Calculated values of the mean nearest-neighbour distance, refractive index and effective electron mass are reported for 13 crystals that contain magnesium. VASP was used throughout, with PBEsol as the method.

```
crystal,mean nearest-neighbour distance (Å),long-wavelength refractive index,electron mass (mₑ)
Mg3Te2Se (P3m1),2.6827,2.3,0.2
Mg4TeS3 (Cm),2.4885,2.1,0.2
Mg4Te2SeS (Pm),2.5671,2.3,0.2
Cs2MgCdBr6 (P-3m1),2.9083,1.8,0.4
MgAlSe2I (P2/m),2.5929,2.6,0.2
Mg2ZnO3 (C2/m),2.0981,1.9,0.3
Mg4Ta2O9 (P-3c1),1.9679,2.0,1.1
Mg2ZnCdTe4 (P-4m2),2.7372,2.7,0.1
Mg2SiSnN4 (I-4),1.8849,2.3,0.3
K2BaMgP2O8 (P-3m1),1.8281,1.7,0.5
Mg2GeO4 (spinel),1.8681,1.8,0.3
Sr2MgS3 (P-3m1),2.8236,2.3,0.4
Ca2MgO3 (P-3m1),2.2788,1.9,0.7
```

In most cases, the effective electron mass is smaller where the refractive index is higher. Contrary to this tendency, Mg4Ta2O9 has a higher refractive index than Cs2MgCdBr6 (2.0 against 1.8), while its effective electron mass is larger (1.1 mₑ against 0.4 mₑ). An additional counterexample is provided by Mg2SiSnN4 relative to Mg4TeS3. The higher refractive index is found for Mg2SiSnN4 (2.3, as opposed to 2.1), while the effective electron mass of Mg2SiSnN4, at 0.3 mₑ, is larger than that of Mg4TeS3 at 0.2 mₑ. For the 5 crystals that contain oxygen, the refractive index averages 1.9, against 2.3 for all other entries. The lowest refractive index is obtained for K2BaMgP2O8, with 1.7, and the highest for Mg2ZnCdTe4, with 2.7.